## Calculated band gaps of crystals that contain carbon

We calculated the band gaps of 16 crystals that contain carbon with G0W0@PBE as implemented in VASP, and the values are collected in the table. The geometries used here were taken from earlier relaxations with r2SCAN. The mean atomic mass was not calculated but followed directly from the formula of each crystal.

| crystal | band gap (eV) | mean atomic mass (u) |
|---|---|---|
| CO2 (P6_222) | 9.3 | 14.7 |
| CO2 (P6_422) | 9.3 | 14.7 |
| MgC2 (I4/mmm) | 3.2 | 16.1 |
| NaCNO (R3m) | 7.7 | 16.3 |
| SiC2 (P3m1) | 2.2 | 17.4 |
| SiC (Cm) | 2.9 | 20.0 |
| TiSi2C3 (P6_3mc) | 1.7 | 23.3 |
| TiSiC2 (P6_3mc) | 1.6 | 25.0 |
| Si5SnC6 (C2) | 2.2 | 27.6 |
| Si2GeC (I-42d) | 1.0 | 35.2 |
| GeC (P6_3mc) | 2.8 | 42.3 |
| CsCdCO3F (P-6m2) | 3.3 | 46.3 |
| Mg4CBr4 (I4/mmm) | 1.6 | 47.6 |
| HfSiC2 (R3m) | 1.7 | 57.6 |
| HfSiC2 (P3m1) | 1.6 | 57.6 |
| SnC (P6_3mc) | 1.3 | 65.4 |

In most cases, a larger band gap was accompanied by a lower mean atomic mass. Compared with TiSi2C3, CsCdCO3F had a larger band gap (3.3 eV against 1.7 eV) but a higher mean atomic mass (46.3 u against 23.3 u), contrary to the trend. Grouping the crystals showed that the 4 that contain oxygen had an average band gap of 7.4 eV, while the remaining ones had an average of 2.0 eV.